**Results for crystals that contain bismuth: band gap and volume per atom**

For 9 crystals that contain bismuth, the table gives the band gap and volume per atom as calculated with PBE+D3 in Quantum ESPRESSO.

\begin{tabular}{lrrr}
\hline
crystal & structure & band gap (eV) & volume per atom (Å³) \\
\hline
Bi2Te3 & R-3m & 0.2 & 34.5 \\
BiPSe4 & Cmcm & 0.2 & 29.6 \\
BiClO & P4/nmm & 2.6 & 19.1 \\
BiBrO & P4/nmm & 2.2 & 21.4 \\
MgBi2 & P6/mmm & 0.0 & 29.9 \\
BiPO4 & Cmcm & 3.8 & 13.6 \\
InBi & rock salt & 0.0 & 30.9 \\
BiIO & P4/nmm & 1.6 & 25.0 \\
Ca3BiN & Pm-3m & 0.3 & 22.9 \\
\hline
\end{tabular}

- On the whole, the band gap falls as the volume per atom rises, though not in every case.
- An exception is Bi2Te3: its volume per atom is larger than that of MgBi2 (34.5 Å³ against 29.9 Å³), yet its band gap is larger (0.2 eV against 0.0 eV).
- In the series BiClO 19.1 Å³, BiBrO 21.4 Å³, BiIO 25.0 Å³, one element descends its group and the volume per atom grows steadily.
- No crystal in the table exceeds the volume per atom of Bi2Te3 (34.5 Å³), and none falls below that of BiPO4 (13.6 Å³).